# Values of density and mean nearest-neighbour distance for crystals of two elements

The table below lists the density and mean nearest-neighbour distance of 13 crystals of two elements, calculated with optB86b-vdW in VASP. Values of the mean atomic mass come from the chemical formula alone and are not outputs of the calculations.

```
crystal  structure  density (g/cm³)  mean nearest-neighbour distance (Å)  mean atomic mass (u)
GaPb     CsCl type              9.1                               3.2000                   138
HgS         P3_221              8.0                               2.4205                   116
AlPt         P2_13             12.6                               2.6128                   111
RhRu        P4/mmm             12.4                               2.6719                   102
Mg3Bi2       P-3m1              5.8                               2.9757                    98
Ge2Sn        P-3m1              5.3                               2.5560                    88
YCu      CsCl type              6.2                               2.9846                    76
CsF      rock salt              4.7                               2.9914                    76
InS      NiAs type              5.4                               2.8351                    73
GaAs      wurtzite              5.2                               2.4684                    72
ZnO       wurtzite              5.6                               1.9864                    41
LiZn         Fd-3m              4.2                               2.6536                    36
Al5Cu         C2/m              3.5                               2.7610                    33
```

The largest mean nearest-neighbour distance belongs to GaPb (3.2000 Å), the smallest to ZnO (1.9864 Å). The mean atomic mass and the mean nearest-neighbour distance of these crystals show no evident connection.